The following table gives calculated minimum direct gap, lattice parameter a and lattice parameter b for 7 crystals of space group Fddd that contain selenium. The calculations used PBEsol as implemented in VASP.

| crystal | minimum direct gap (eV) | a (Å) | b (Å) |
|---|---|---|---|
| Rb2Pd3Se4 | 0.96 | 6.3463 | 11.08 |
| Cs2NbCuSe4 | 2.04 | 5.7266 | 14.47 |
| Cs2Pd3Se4 | 1.17 | 6.4062 | 11.19 |
| Na2Pd3Se4 | 0.56 | 6.5442 | 10.15 |
| K2Pd3Se4 | 0.82 | 6.3020 | 10.94 |
| Ag2SeO4 | 0.53 | 5.7330 | 11.29 |
| K2VAgSe4 | 1.06 | 5.8761 | 13.18 |

In most pairs of crystals, the one whose lattice parameter a is larger has the smaller lattice parameter b. Cs2Pd3Se4 has a larger lattice parameter a than K2Pd3Se4 (6.4062 Å against 6.3020 Å), yet its lattice parameter b is larger, at 11.19 Å against 10.94 Å. The lattice parameter a hardly distinguishes Cs2NbCuSe4 from Ag2SeO4, at 5.7266 Å and 5.7330 Å, whereas the lattice parameter b differs clearly: 14.47 Å against 11.29 Å.